# A table of mean nearest-neighbour distance and density for crystals of space group P6_3/mmc

The following table gives calculated values for the mean nearest-neighbour distance and density of 10 crystals of space group P6_3/mmc. The calculations were carried out in CP2K 2026.2 with revPBE+D3(BJ).

```
crystal  mean nearest-neighbour distance (Å)  density (g/cm³)
C                                      1.533            3.558
AlN                                    1.884            3.596
AlInO3                                 1.940            5.727
GaS                                    2.335            4.067
AlInS3                                 2.396            3.944
GaSe                                   2.456            5.133
AlInSe3                                2.535            5.313
GaTe                                   2.550            5.524
InSe                                   2.661            5.544
InTe                                   2.820            5.764
```

Broadly speaking, the mean nearest-neighbour distance increases with the density in this set, so that a higher density generally means a larger mean nearest-neighbour distance. The tendency does not hold for every pair. Compare AlInO3 and GaSe: AlInO3 has the higher density (5.727 g/cm³ against 5.133 g/cm³), while its mean nearest-neighbour distance is smaller (1.940 Å against 2.456 Å).